Table of ionisation energy, electron affinity, mean nearest-neighbour distance and minimum direct gap for films with (100) faces that contain oxygen

This table gives the ionisation energy, electron affinity, mean nearest-neighbour distance and minimum direct gap of 11 films with (100) faces that contain oxygen as calculated with PBE in VASP.

| crystal | crystal structure | film | ionisation energy (eV) | electron affinity (eV) | mean nearest-neighbour distance (Å) | minimum direct gap (eV) |
|---|---|---|---|---|---|---|
| CsClO3(100) | Pmn2_1 | 6.6 Å | 6.337 | 1.13 | 1.841 | 5.35 |
| Na2TeO3(100) | Pma2 | 10.6 Å | 4.149 | 1.42 | 2.066 | 3.13 |
| MgZnO2(100) | Pmn2_1 | 6.6 Å | 5.782 | 3.59 | 1.927 | 2.23 |
| HfSiO4(100) | I-4m2 | 3.7 Å | 7.355 | 3.61 | 1.773 | 4.08 |
| Mg2Zn3O5(100) | C2/m | 13.6 Å | 5.170 | 3.92 | 2.084 | 1.75 |
| MgTiO3(100) | C2/m | 12.7 Å | 7.569 | 4.20 | 1.872 | 3.55 |
| CO2(100) | P4_12_12 | 8.2 Å | 9.356 | 4.30 | 1.314 | 5.14 |
| TiO2(100) | Pbcn | 6.9 Å | 7.801 | 5.30 | 1.847 | 2.51 |
| NbGaO4(100) | Cmmm | 6.5 Å | 7.463 | 5.72 | 1.856 | 1.98 |
| VAlO4(100) | I-4m2 | 5.5 Å | 7.353 | 6.56 | 1.773 | 0.85 |
| SnO2(100) | Pbcn | 7.2 Å | 7.929 | 6.69 | 2.031 | 1.33 |

The largest electron affinity in this set belongs to SnO2(100) (6.69 eV) and the smallest to CsClO3(100) (1.13 eV). The electron affinity and the ionisation energy move mostly in the same direction: a larger electron affinity usually goes with a higher ionisation energy. VAlO4(100) and MgTiO3(100) go against this tendency: VAlO4(100) has the larger electron affinity (6.56 eV against 4.20 eV), yet its ionisation energy is lower, 7.353 eV against 7.569 eV. The tendency is broken by Mg2Zn3O5(100) and CsClO3(100) as well. Here the larger electron affinity belongs to Mg2Zn3O5(100), 3.92 eV as opposed to 1.13 eV, whereas the ionisation energy is lower for Mg2Zn3O5(100) (5.170 eV) than for CsClO3(100) (6.337 eV).